Calculated density and volume per atom for 12 crystals of the Cu3Au type that contain sulfur are given in the table. The calculations used PBE as implemented in VASP. The mean atomic mass follows from the formula alone and was not calculated.

```
crystal,density (g/cm³),mean atomic mass (u),volume per atom (Å³)
Pt3S,16.3,154.32,15.71
Au3S,14.5,155.74,17.85
Ru3S,10.2,83.82,13.70
Sn3S,6.3,97.05,25.58
Ge3S,5.4,62.49,19.33
PdS3,5.2,50.65,16.13
SbS3,4.8,54.48,19.01
NiS3,4.3,38.72,14.94
CuS3,4.2,39.93,15.77
GeS3,4.0,42.20,17.61
Si3S,3.1,29.08,15.55
Ca3S,2.1,38.07,30.71
```

Within this table, knowing the mean atomic mass of a crystal tells one little about its volume per atom. Of the crystals listed, Ca3S has the largest volume per atom, at 30.71 Å³, while Ru3S has the smallest, at 13.70 Å³. Although the mean atomic mass is almost identical for NiS3 (38.72 u) and Ca3S (38.07 u), the volume per atom differs markedly: 14.94 Å³ against 30.71 Å³.